## Progress table: mean nearest-neighbour distance, minimum optical phonon frequency and maximum zone-centre phonon frequency without LO shift of crystals of space group P2_1

I have now computed mean nearest-neighbour distance, minimum optical phonon frequency and maximum zone-centre phonon frequency without LO shift for 10 crystals of space group P2_1 with PET-OMat-S, running UPET 0.3.1, and the results are collected in the following table.

```
crystal    mean nearest-neighbour distance (Å)  min. optical phonon at Γ (cm⁻¹)  max. phonon at Γ, no LO shift (cm⁻¹)
GaFe2N                                  1.9908                             79.7                                 626.4
CoAsP                                   2.2707                            116.1                                 407.9
FeMoSi2                                 2.3425                            138.9                                 439.2
MnAlFeAs                                2.3737                            113.3                                 378.3
Ni2Sb2PCl                               2.3870                             43.9                                 318.4
CsBiP2Se6                               2.4169                             20.5                                 486.3
PdMoSi2                                 2.4860                            106.4                                 395.5
Pt2Sb2PCl                               2.5367                             23.5                                 320.2
Pd2Sb2PCl                               2.5391                             38.6                                 294.8
FeWSn2                                  2.6764                             21.1                                 218.6
```

On the whole, a smaller mean nearest-neighbour distance is mostly found in the crystals whose minimum optical phonon frequency is higher. I note an exception in Pd2Sb2PCl compared with CsBiP2Se6: its minimum optical phonon frequency is higher (38.6 cm⁻¹ versus 20.5 cm⁻¹), while its mean nearest-neighbour distance is larger (2.5391 Å versus 2.4169 Å). For the 3 entries that contain chlorine, I get a mean minimum optical phonon frequency of 35.3 cm⁻¹. The other crystals give a mean of 85.1 cm⁻¹.